I calculated the effective electron mass, effective hole mass, minimum direct gap and volume per atom of 9 crystals of space group P-4 with PBEsol in VASP 6.6.1, and the table below lists the results.

```
crystal,electron mass (mₑ),hole mass (mₑ),minimum direct gap (eV),volume per atom (Å³)
AlGa3In4N8,0.1,0.20,0.6,13.2
CuBSeS,0.5,0.54,1.5,15.1
AlCuSeS,0.2,0.52,1.4,19.6
GaCuSeS,0.1,0.25,0.5,19.9
ZnHgSiSe2S2,0.2,0.57,1.4,22.7
Mg5Cd3S8,0.2,0.55,2.4,23.3
Ti3SnSe8,1.0,1.23,1.0,27.5
Ge3SnSe8,0.3,0.38,1.3,27.7
Hf3SnSe8,0.6,1.36,1.5,30.8
```

Mean effective electron mass: 0.6 mₑ over the 3 crystals that contain tin, 0.2 mₑ over all others. I see a tendency for the effective hole mass to be larger where the effective electron mass is larger. One exception is CuBSeS: its effective electron mass is larger than that of ZnHgSiSe2S2 (0.5 mₑ against 0.2 mₑ), yet its effective hole mass is smaller (0.54 mₑ against 0.57 mₑ).